Calculations with r2SCAN in VASP were carried out for 8 phosphorus-doped crystals, and the resulting maximum gap near the Fermi level and substitution energy are collected in the table.

| crystal | crystal structure | defect | max. gap near the Fermi level (eV) | substitution energy (eV) |
|---|---|---|---|---|
| K2PtC2 | P-3m1 | P-doped, cell of 30 atoms | 0.762 | 0.9 |
| CdHgTeS | P-4m2 | P-doped, cell of 32 atoms | 0.205 | 1.5 |
| SiC | wurtzite | P-doped, cell of 48 atoms | 2.405 | 3.6 |
| LiAsSe2 | C2/m | P-doped, cell of 32 atoms | 0.484 | 0.2 |
| AlGa7N8 | Cm | P-doped, cell of 48 atoms | 2.374 | 2.5 |
| MnCdSe2 | Cm | P-doped, cell of 32 atoms | 1.142 | 2.1 |
| Sn2SeO3 | R-3m | P-doped, cell of 24 atoms | 0.859 | 2.3 |
| Zn3BeS4 | P3m1 | P-doped, cell of 32 atoms | 3.037 | 3.0 |

In terms of maximum gap near the Fermi level, P-doped Zn3BeS4 comes out on top with 3.037 eV, and P-doped CdHgTeS at the bottom with 0.205 eV. On the whole, substitution energy increases along with maximum gap near the Fermi level: where the maximum gap near the Fermi level is larger, the substitution energy is usually higher too.

An exception is found for P-doped K2PtC2 and P-doped CdHgTeS: P-doped K2PtC2 has the larger maximum gap near the Fermi level of the two (0.762 eV against 0.205 eV), yet its substitution energy is lower (0.9 eV against 1.5 eV). When only the 3 crystals that contain selenium are considered, the mean maximum gap near the Fermi level is 0.828 eV. The rest average 1.757 eV.